Elastic constant C33 and bulk modulus for a set of crystals that contain tin

This table contains calculated values of elastic constant C33 and bulk modulus for 21 crystals that contain tin. All calculations were done in UPET using PET-MAD-S 1.6.

| crystal | structure | C33 (GPa) | bulk modulus (GPa) |
|---|---|---|---|
| Rb2SnPbI6 | P4/mmm | 38.47 | 16 |
| Ge3SnSe8 | P-4 | 38.30 | 19 |
| SiSn3Pb | R3m | 77.70 | 43 |
| Li2MgGe2Sn | R3m | 91.31 | 43 |
| ZnSnTeSe | P4/mmm | 86.45 | 53 |
| Sn3SeS2 | P-3m1 | 75.99 | 53 |
| Ge7Sn | P3m1 | 122.33 | 56 |
| CdAuSn2 | P-3m1 | 81.04 | 56 |
| SiSn | R-3m | 109.21 | 57 |
| CdSnP2 | I-42d | 80.37 | 61 |
| Si3GeSn2 | I-4m2 | 98.06 | 64 |
| GaAg2Sn | P-6m2 | 94.38 | 66 |
| Si4Ge7Sn | P3m1 | 156.70 | 68 |
| Si3Ge2Sn | P3m1 | 144.01 | 69 |
| CuSn | NiAs type | 119.62 | 76 |
| Si4GeSnC2 | P3m1 | 250.33 | 106 |
| Au5Sn | R32 | 140.96 | 109 |
| Hf2GeSnC2 | P3m1 | 185.72 | 113 |
| Ti12GaIn2Sn | P-6m2 | 218.31 | 117 |
| Si4Ge2SnC3 | R3m | 266.35 | 122 |
| Cu2WSnO6 | R-3 | 239.03 | 200 |

Of all crystals in the table, Si4Ge2SnC3 has the highest elastic constant C33, at 266.35 GPa. Ge3SnSe8 has the lowest, at 38.30 GPa. For most crystals in the table, a higher elastic constant C33 corresponds to a higher bulk modulus. This does not hold for Ge7Sn and GaAg2Sn: Ge7Sn has the higher elastic constant C33 of the two, 122.33 GPa compared with 94.38 GPa, while its bulk modulus of 56 GPa is lower than the 66 GPa of GaAg2Sn. Of the crystals in the table, 3 contain carbon. Their mean elastic constant C33 is 234.13 GPa, while that of the others is 111.79 GPa.